**Computed mean nearest-neighbour distance and work function for a set of films with (010) faces**

The table lists the mean nearest-neighbour distance and work function of 15 films with (010) faces, calculated with PBEsol in VASP 6.6.1.

```
crystal           crystal structure                     film  mean nearest-neighbour distance (Å)  work function (eV)
PtTeSe(010)                  P2_1/m                    7.8 Å                                 2.49               5.074
Pt2Mo(010)                     Immm                    9.8 Å                                 2.69               5.005
Bi3SbTe3Se3(010)                 Cm                    6.3 Å                                 2.76               4.902
NiPdSi2(010)                 Pmn2_1                   16.1 Å                                 2.33               4.820
Pt2SiGe(010)                 P2_1/m                    7.3 Å                                 2.40               4.814
Ni2SiGe(010)                 P2_1/m                    6.8 Å                                 2.27               4.775
NbW(010)                       Cmme                    9.1 Å                                 2.72               4.726
VO2(010)                       Pnma                    7.6 Å                                 1.76               4.724
NiRuSiGe(010)                Pmn2_1                   16.5 Å                                 2.35               4.616
TaNbAs4(010)                     Cm                    8.4 Å                                 2.55               4.588
InAg4AuSn2(010)                   –  10 Å, Au at the surface                                 2.78               4.436
InAg2Sn(010)                 P2_1/m                    7.4 Å                                 2.85               4.293
Nb2CN(010)                     Pmmn                    6.6 Å                                 2.13               3.392
ZrTiSi2(010)                      –   8 Å, Zr at the surface                                 2.63               3.373
Hf4NbC3N2(010)                 Imm2                    9.0 Å                                 2.18               3.100
```

No clear relation between the mean nearest-neighbour distance and the work function was found in this table. The mean nearest-neighbour distance was largest for InAg2Sn(010) (2.85 Å) and smallest for VO2(010) (1.76 Å).